## Crystals that contain gallium: minimum direct gaps

For 15 crystals that contain gallium, the minimum direct gaps were calculated with PBE. The calculations were done in Quantum ESPRESSO 7.5. The table shows the results. A relaxation with PBEsol was done first. The calculations here use the resulting structures. The mean atomic mass depends only on the chemical formula. It is therefore not a calculated property.

| crystal | minimum direct gap (eV) | mean atomic mass (u) |
|---|---|---|
| Al3GaO6 (R3) | 4.997 | 24.7 |
| Al3Ga2N5 (R3m) | 2.873 | 29.0 |
| YSc3GaN5 (Cm) | 1.216 | 36.4 |
| Ga3AlN4 (P3m1) | 2.368 | 36.5 |
| AlGaIn2O6 (Cm) | 1.613 | 42.2 |
| Sr2GaSbO6 (Fm-3m) | 1.155 | 46.3 |
| GaInO3 (R3c) | 1.847 | 46.5 |
| AlGa5P6 (P3m1) | 1.463 | 46.8 |
| La2ScGaO6 (P4/mmm) | 2.933 | 48.8 |
| Sr2TaGaO6 (Fm-3m) | 4.062 | 52.2 |
| GaInN2 (Cm) | 0.475 | 53.1 |
| GaBAs2 (P-4m2) | 0.653 | 57.6 |
| AlGa2As3 (P3m1) | 0.782 | 65.2 |
| AlGa2As3 (Imm2) | 0.878 | 65.2 |
| Ga5Sb4P (I-4) | 0.342 | 86.7 |

In most cases, a higher mean atomic mass goes with a smaller minimum direct gap. One exception can be seen when Sr2TaGaO6 is compared with YSc3GaN5. Sr2TaGaO6 has the higher mean atomic mass, 52.2 u against 36.4 u. But its minimum direct gap is larger, 4.062 eV against 1.216 eV. Another case is La2ScGaO6 compared with AlGaIn2O6. Here La2ScGaO6 has 48.8 u for the mean atomic mass and AlGaIn2O6 has 42.2 u. For the minimum direct gap, the value of La2ScGaO6 is 2.933 eV and that of AlGaIn2O6 is 1.613 eV. This means that La2ScGaO6 has the higher mean atomic mass but a larger minimum direct gap. Among these crystals, the minimum direct gap is largest for Al3GaO6, with 4.997 eV. It is smallest for Ga5Sb4P, with 0.342 eV. A similar mean atomic mass does not mean a similar minimum direct gap. Sr2TaGaO6 and GaInN2 show this with a mean atomic mass of 52.2 u and 53.1 u, but a minimum direct gap of 4.062 eV and 0.475 eV. The 6 crystals that contain oxygen have a mean minimum direct gap of 2.768 eV. The other crystals have a mean minimum direct gap of 1.228 eV.